### Calculated shear modulus, transverse speed of sound, elastic constant C11 and mean nearest-neighbour distance for crystals of space group P3m1

This table gives calculated shear modulus, transverse speed of sound, elastic constant C11 and mean nearest-neighbour distance of 15 crystals of space group P3m1. The calculations were done with PET-MAD-S 1.6+D3(BJ) in UPET.

```json
[
  {"crystal": "Hg2TeS", "shear modulus (GPa)": 13.11, "transverse speed of sound (km/s)": 1.3, "C11 (GPa)": 63.47, "mean nearest-neighbour distance (Å)": 2.621},
  {"crystal": "Cd6SeS5", "shear modulus (GPa)": 14.02, "transverse speed of sound (km/s)": 1.7, "C11 (GPa)": 80.73, "mean nearest-neighbour distance (Å)": 2.540},
  {"crystal": "Zn2Cd4TeS5", "shear modulus (GPa)": 18.12, "transverse speed of sound (km/s)": 1.9, "C11 (GPa)": 88.70, "mean nearest-neighbour distance (Å)": 2.450},
  {"crystal": "AlCuTe2", "shear modulus (GPa)": 21.10, "transverse speed of sound (km/s)": 2.0, "C11 (GPa)": 85.61, "mean nearest-neighbour distance (Å)": 2.558},
  {"crystal": "In3SbAsP", "shear modulus (GPa)": 23.93, "transverse speed of sound (km/s)": 2.1, "C11 (GPa)": 90.07, "mean nearest-neighbour distance (Å)": 2.615},
  {"crystal": "In3As2P", "shear modulus (GPa)": 25.40, "transverse speed of sound (km/s)": 2.2, "C11 (GPa)": 100.68, "mean nearest-neighbour distance (Å)": 2.585},
  {"crystal": "In6As5P", "shear modulus (GPa)": 26.56, "transverse speed of sound (km/s)": 2.2, "C11 (GPa)": 96.96, "mean nearest-neighbour distance (Å)": 2.607},
  {"crystal": "MgZnSe2", "shear modulus (GPa)": 21.36, "transverse speed of sound (km/s)": 2.2, "C11 (GPa)": 85.12, "mean nearest-neighbour distance (Å)": 2.474},
  {"crystal": "Zn2TeS", "shear modulus (GPa)": 27.94, "transverse speed of sound (km/s)": 2.3, "C11 (GPa)": 98.81, "mean nearest-neighbour distance (Å)": 2.405},
  {"crystal": "GaIn2SbP2", "shear modulus (GPa)": 28.99, "transverse speed of sound (km/s)": 2.4, "C11 (GPa)": 103.02, "mean nearest-neighbour distance (Å)": 2.491},
  {"crystal": "Mg3CdSeS3", "shear modulus (GPa)": 18.63, "transverse speed of sound (km/s)": 2.4, "C11 (GPa)": 83.74, "mean nearest-neighbour distance (Å)": 2.459},
  {"crystal": "Ga6As5P", "shear modulus (GPa)": 42.60, "transverse speed of sound (km/s)": 2.9, "C11 (GPa)": 130.96, "mean nearest-neighbour distance (Å)": 2.417},
  {"crystal": "Al2InP2N", "shear modulus (GPa)": 39.04, "transverse speed of sound (km/s)": 3.3, "C11 (GPa)": 130.88, "mean nearest-neighbour distance (Å)": 2.240},
  {"crystal": "Al6As5P", "shear modulus (GPa)": 41.36, "transverse speed of sound (km/s)": 3.4, "C11 (GPa)": 134.85, "mean nearest-neighbour distance (Å)": 2.425},
  {"crystal": "GeC", "shear modulus (GPa)": 150.70, "transverse speed of sound (km/s)": 5.0, "C11 (GPa)": 408.48, "mean nearest-neighbour distance (Å)": 1.971}
]
```

The transverse speed of sound ranges from 1.3 km/s for Hg2TeS to 5.0 km/s for GeC. Crystals with higher transverse speeds of sound mostly have higher shear moduli as well. The trend does not always hold. Mg3CdSeS3 has a higher transverse speed of sound than In3As2P (2.4 km/s against 2.2 km/s), yet its shear modulus is lower: 18.63 GPa compared with 25.40 GPa. Whether every crystal listed here can actually be made is not settled by these calculations. Some of them are known only on paper.